Computed defect formation energy, maximum shift of a host atom and outward shift of the neighbours of selected iodine vacancies

This file covers 10 iodine vacancies. Their defect formation energy, maximum shift of a host atom and outward shift of the neighbours are results of calculations with PBEsol in the unnamed code, not measured values.

| crystal | crystal structure | defect | defect formation energy (eV) | max. shift of a host atom (Å) | mean outward shift of neighbours (Å) |
|---|---|---|---|---|---|
| LaBi2IO4 | P4/mmm | I vacancy, cell of 31 atoms | 2.394 | 0.0 | 0.00 |
| Cs4ZrHfI12 | R-3m | I vacancy (next to 1 Hf), cell of 35 atoms | 2.521 | 0.4 | 0.36 |
| MgCdI4 | – | I vacancy (next to 1 Cd and 2 Mg), sheet, cell of 35 atoms | 2.845 | 0.4 | 0.35 |
| CuAgI2 | P3m1 | I vacancy (next to 1 Ag and 3 Cu), cell of 35 atoms | 3.271 | 2.4 | 2.33 |
| BaScIO2 | Cmcm | I vacancy, cell of 29 atoms | 3.351 | 0.2 | −0.02 |
| Mg2AsI | P3m1 | I vacancy, −0.75% biaxial strain in the (0001) plane, cell of 35 atoms | 3.366 | 0.7 | −0.63 |
| MgI2 | – | I vacancy, sheet, cell of 35 atoms | 3.442 | 0.1 | −0.06 |
| Cs3RbI2Br2 | R-3m | I vacancy, cell of 31 atoms | 3.659 | 0.0 | −0.02 |
| K3I2Cl | C2/m | I vacancy, +2.4% biaxial strain in the (11-20) plane, cell of 23 atoms | 3.681 | 0.0 | −0.02 |
| La2Al2I | P6_3/mmc | I vacancy, cell of 29 atoms | 3.997 | 0.1 | −0.05 |

As a tendency, the defect formation energy is lower for crystals whose outward shift of the neighbours is larger. One case that departs from this is the I vacancy in CuAgI2, whose outward shift of the neighbours of 2.33 Å exceeds the 0.00 Å of the I vacancy in LaBi2IO4, while its defect formation energy of 3.271 eV is higher than the 2.394 eV of the I vacancy in LaBi2IO4. The defect formation energy ranges from 2.394 eV for the I vacancy in LaBi2IO4 to 3.997 eV for the I vacancy in La2Al2I. Defect energies are given for neutral defects, with atoms exchanged with the pure elements.